### Computed surface energy and mean nearest-neighbour distance across films that contain boron

For 10 films that contain boron, the surface energy and mean nearest-neighbour distance shown below come from calculations with MACE-MPA-0, run in MACE.

```
crystal          crystal structure    film  surface energy (J/m²)  mean nearest-neighbour distance (Å)
LaCo2B2(100)                I4/mmm   7.1 Å                    1.9                                 2.14
FeNiB(010)                    Ima2   7.5 Å                    3.0                                 2.04
Co2W2BP(010)                Pmn2_1  11.7 Å                    2.7                                 2.23
GaBP2(100)                   P-4m2  15.8 Å                    0.7                                 2.11
LiBC(11-20)               P6_3/mmc   4.1 Å                    2.7                                 1.73
AlInBAs3(11-20)               P3m1   5.9 Å                    0.2                                 2.26
MnCoNi2B2(110)                Fmm2   5.4 Å                    2.6                                 2.04
FeCoB2(100)                 Pmn2_1   7.5 Å                    2.7                                 1.94
LaNiBP(100)                 P4/nmm   8.1 Å                    1.0                                 2.17
Al2BSbAs2(100)                Imm2   7.8 Å                    0.5                                 2.23
```

Where the surface energy is higher, the mean nearest-neighbour distance is mostly smaller. Co2W2BP(010) and GaBP2(100) go against this tendency. Co2W2BP(010) has the higher surface energy (2.7 J/m² against 0.7 J/m²), yet its mean nearest-neighbour distance is larger than that of GaBP2(100): 2.23 Å compared with 2.11 Å. FeNiB(010) and LiBC(11-20) break the pattern too: FeNiB(010) has the higher surface energy of the two (3.0 J/m² against 2.7 J/m²), yet its mean nearest-neighbour distance of 2.04 Å is larger than the 1.73 Å of LiBC(11-20). Looking at surface energy alone, FeNiB(010) leads with 3.0 J/m², and AlInBAs3(11-20) trails with 0.2 J/m². For surface energy, the 4 crystals that contain cobalt average 2.5 J/m², against 1.4 J/m² for the others.